Mean nearest-neighbour distance and work function of films that contain cadmium

The table below lists the mean nearest-neighbour distance and work function of 9 films that contain cadmium, all calculated with PBEsol in VASP 6.6.1.

```
crystal           crystal structure                     film  mean nearest-neighbour distance (Å)  work function (eV)
La2CdRh2(100)                P4/mbm                    7.6 Å                                2.687               2.532
CaCd3(111)               Cu3Au type                    5.3 Å                                3.167               3.617
La3Cd4Hg2(11-20)                  –   8 Å, Cd at the surface                                3.031               3.747
Mg3Cd(10-11)                      –   7 Å, Cd at the surface                                2.978               3.788
Ca3Cd15Bi2(111)                   –  13 Å, Bi at the surface                                3.077               3.887
ZrCd2(110)                   I4/mmm                    4.4 Å                                2.956               3.916
CdSn2(001)                        –   8 Å, Sn at the surface                                3.076               4.054
LiMgCd6(0001)                     –  10 Å, Li at the surface                                3.056               4.063
Cd3Ge2(111)                       –  13 Å, Ge at the surface                                2.977               4.242
```

No other crystal in the table reaches the work function of Cd3Ge2(111), 4.242 eV, and none falls below that of La2CdRh2(100), 2.532 eV. No clear link between work function and mean nearest-neighbour distance emerges from these rows.